**Results for films with (100) faces: density of states near the Fermi level and net spin moment per atom**

Below are calculated values of the density of states near the Fermi level and net spin moment per atom for 10 films with (100) faces. The method is PBEsol, and the program is GPAW 26.7.0.

| crystal | crystal structure | film | DOS within 0.2 eV of the Fermi level (states/eV per atom) | net moment per atom (μB) |
|---|---|---|---|---|
| Fe3Co(100) | Pmma | 4.0 Å | 1.09 | 2.44 |
| Mn2RuGe(100) | Ama2 | 6.1 Å | 1.06 | 1.35 |
| Fe2B(100) | I4/mcm | 7.5 Å | 0.93 | 1.21 |
| MnFeB2(100) | Pmn2_1 | 4.4 Å | 0.63 | 0.85 |
| CrO2(100) | P4_2/mnm | 6.6 Å | 0.41 | 0.67 |
| Ni2Pd(100) | Immm | 5.2 Å | 1.95 | 0.59 |
| VO2(100) | P4_2/mnm | 11.3 Å | 0.46 | 0.33 |
| MgCuO2(100) | Pmn2_1 | 5.0 Å | 0.45 | 0.25 |
| NiCu(100) | C2/m | 4.0 Å | 1.16 | 0.20 |
| V2Mo3Si10(100) | – | 8 Å, V at the surface | 0.61 | 0.19 |

The net spin moment per atom ranges from 0.19 μB for V2Mo3Si10(100) to 2.44 μB for Fe3Co(100). No clear link between the net spin moment per atom and the density of states near the Fermi level can be seen here. The 3 crystals that contain iron have a mean net spin moment per atom of 1.50 μB. For the others, the mean is 0.51 μB.